# Surface energy and mean nearest-neighbour distance of films with (11-20) faces

Each row of the table belongs to one of 16 films with (11-20) faces and shows its surface energy and mean nearest-neighbour distance, as UPET 0.3.1 calculates them with PET-OMAD-S+D3(BJ).

| crystal | crystal structure | film | surface energy (J/m²) | mean nearest-neighbour distance (Å) |
|---|---|---|---|---|
| TiSi3C4(11-20) | P3m1 | 6.3 Å | 2.80 | 1.832 |
| Mg3ZnO4(11-20) | R-3m | 7.5 Å | 2.65 | 2.032 |
| TiSiC2(11-20) | P3m1 | 8.0 Å | 2.55 | 1.886 |
| Al4C3(11-20) | R-3m | 6.7 Å | 2.40 | 1.943 |
| AlGaInN3(11-20) | P3m1 | 8.1 Å | 2.00 | 1.905 |
| CdSnO3(11-20) | R-3 | 5.5 Å | 1.40 | 2.051 |
| AlP(11-20) | wurtzite | 15.5 Å | 1.22 | 2.332 |
| Ga5AsP4(11-20) | R3m | 7.8 Å | 1.11 | 2.328 |
| Al2GaAs3(11-20) | P3m1 | 6.0 Å | 1.04 | 2.432 |
| Al2AsP(11-20) | R3m | 4.0 Å | 1.00 | 2.331 |
| AlGa4Sb5(11-20) | R3m | 8.7 Å | 0.79 | 2.625 |
| Ga4InSb5(11-20) | R3m | 6.6 Å | 0.74 | 2.642 |
| ZnCdSeS(11-20) | R3m | 8.1 Å | 0.64 | 2.350 |
| ZnBeCdSe3(11-20) | P3m1 | 4.0 Å | 0.50 | 2.290 |
| Cd2PI(11-20) | P3m1 | 6.5 Å | 0.49 | 2.548 |
| Hg3TeS2(11-20) | P3m1 | 4.3 Å | 0.33 | 2.505 |

The mean nearest-neighbour distance and the surface energy tend to move in opposite directions: a larger mean nearest-neighbour distance usually comes with a lower surface energy. The tendency does not hold for Al2GaAs3(11-20) and ZnBeCdSe3(11-20). Although Al2GaAs3(11-20) has a larger mean nearest-neighbour distance (2.432 Å against 2.290 Å), its surface energy is higher than that of ZnBeCdSe3(11-20) (1.04 J/m² against 0.50 J/m²).

The mean surface energy is 2.58 J/m² among the 3 crystals that contain carbon, compared with 1.07 J/m² among the others. With 2.032 Å and 2.051 Å, Mg3ZnO4(11-20) and CdSnO3(11-20) almost match in mean nearest-neighbour distance, yet they reach a surface energy of 2.65 J/m² and 1.40 J/m². The surface energy ranges from 0.33 J/m² for Hg3TeS2(11-20) to 2.80 J/m² for TiSi3C4(11-20).